We calculate the density, maximum zone-centre phonon frequency without LO shift and volume per atom of 15 crystals that contain silver with PBE in VASP, and the following table reports the results. The column of mean atomic masses follows from the formulas and owes nothing to the calculations. The densities from PBE are usually slightly too low, because the volumes it gives are slightly larger than measured. Calculations of this kind do not show whether all of these crystals can be made. Some of them exist only on paper.

```
crystal             density (g/cm³)  mean atomic mass (u)  max. phonon at Γ, no LO shift (cm⁻¹)  volume per atom (Å³)
AgRu3 (P4/mmm)                 11.6                 102.8                                 195.9                 14.70
AgMo3 (Cmmm)                   10.1                  98.9                                 243.0                 16.25
LuAgO2 (R-3m)                   9.2                  78.7                                 465.5                 14.24
AgSn (CsCl type)                8.3                 113.3                                  78.8                 22.70
Zr3Ag (Cu3Au type)              7.4                  95.4                                 187.9                 21.43
CuAg3O2 (R-3m)                  6.7                  69.9                                 627.8                 17.22
AgSbTeSe (P3m1)                 6.7                 109.1                                 146.6                 26.89
CrAgTe2 (R3m)                   6.5                 103.8                                 218.0                 26.47
Ca3Ag3BiP2 (P-6)                5.9                  79.4                                 222.3                 22.40
CuAgHgI4 (P222)                 5.5                 125.7                                 126.3                 37.63
Al3Ag2 (P-3m1)                  5.4                  59.3                                 278.1                 18.23
CsAgF2 (P4/mmm)                 5.1                  69.7                                 257.2                 22.53
AgReS4 (I4_1/amd)               4.4                  70.4                                 516.7                 26.68
Al5Ag (C2/m)                    4.0                  40.5                                 318.4                 16.73
NaAg3Cl4 (P-43m)                3.6                  61.1                                 190.4                 28.31
```

On the whole, the maximum zone-centre phonon frequency without LO shift falls as the mean atomic mass rises, although the trend admits exceptions. Compare AgMo3 with NaAg3Cl4. The mean atomic mass of AgMo3 is higher (98.9 u against 61.1 u), while its maximum zone-centre phonon frequency without LO shift is higher (243.0 cm⁻¹ against 190.4 cm⁻¹).